Listed here are 11 films with (110) faces with their band gap and ionisation energy, all calculated at the PBE level using CP2K. All structures were relaxed with LDA before these calculations.

\begin{tabular}{lrrrr}
\hline
crystal & crystal structure & film & band gap (eV) & ionisation energy (eV) \\
\hline
MgCd3O4(110) & – & 14 Å, Mg at the surface & 0.47 & 5.1 \\
AgGaS2(110) & I-42d & 7.9 Å & 1.80 & 5.9 \\
ZnSe(110) & zinc blende & 7.9 Å & 2.05 & 5.6 \\
ZrO2(110) & I4\_1/amd & 4.2 Å & 2.83 & 5.2 \\
InSb(110) & zinc blende & 11.4 Å & 0.58 & 4.4 \\
BaS(110) & rock salt & 17.8 Å & 1.79 & 3.7 \\
Ge(110) & Ia-3 & 4.9 Å, H-capped & 1.48 & 4.9 \\
ZrSiO4(110) & I4\_1/amd & 4.6 Å & 4.04 & 7.8 \\
TiO2(110) & P4\_2/mnm & 6.4 Å & 2.47 & 7.5 \\
GaSb(110) & zinc blende & 17.1 Å & 0.50 & 4.4 \\
ScAlN2(110) & – & 8 Å, Sc at the surface & 1.31 & 3.5 \\
\hline
\end{tabular}

The highest ionisation energy belongs to ZrSiO4(110) (7.8 eV), the lowest ionisation energy to ScAlN2(110) (3.5 eV). The ionisation energy generally follows the band gap: where one is larger, the other is usually higher. The tendency does not hold for BaS(110) against MgCd3O4(110): the band gap is larger for BaS(110) (1.79 eV against 0.47 eV), whereas its ionisation energy is lower (3.7 eV against 5.1 eV). The tendency also fails for ZrO2(110) and AgGaS2(110), where ZrO2(110) has the larger band gap, at 2.83 eV against 1.80 eV, while its ionisation energy of 5.2 eV is lower than the 5.9 eV of AgGaS2(110). Although their band gaps are close, at 1.80 eV for AgGaS2(110) and 1.79 eV for BaS(110), the ionisation energies differ clearly: 5.9 eV against 3.7 eV.